**A look at formation energy, lattice parameter a and density in crystals of space group I-4m2 that contain antimony**

For 8 crystals of space group I-4m2 that contain antimony, the formation energy, lattice parameter a and density listed here come from calculations with rSCAN, carried out in VASP. The mean atomic mass does not come from the calculations at all but simply from the composition in the formula.

```
crystal     formation energy (eV/atom)   a (Å)  density (g/cm³)  mean atomic mass (u)
PbSb                            0.0415  6.2113            8.751                164.48
GeSb2Te4                        0.0158  6.0866            6.140                118.08
In3Sb2As                       -0.2669  4.5411            5.565                110.48
AlIn2Sb2As                     -0.2847  4.4382            5.138                 95.84
GeSb2Se4                       -0.1451  5.6966            5.743                 90.29
AlIn2Sb2N                       0.0528  4.1801            5.545                 85.69
Al3Sb2As                       -0.3644  4.2542            4.064                 66.56
GeSb2S4                        -0.1496  5.4546            4.588                 63.48
```

In most cases, the crystals with the higher density are also the ones with the larger lattice parameter a. AlIn2Sb2N and GeSb2S4 go against the tendency: AlIn2Sb2N has the higher density of the two (5.545 g/cm³ against 4.588 g/cm³), while its lattice parameter a is smaller (4.1801 Å against 5.4546 Å).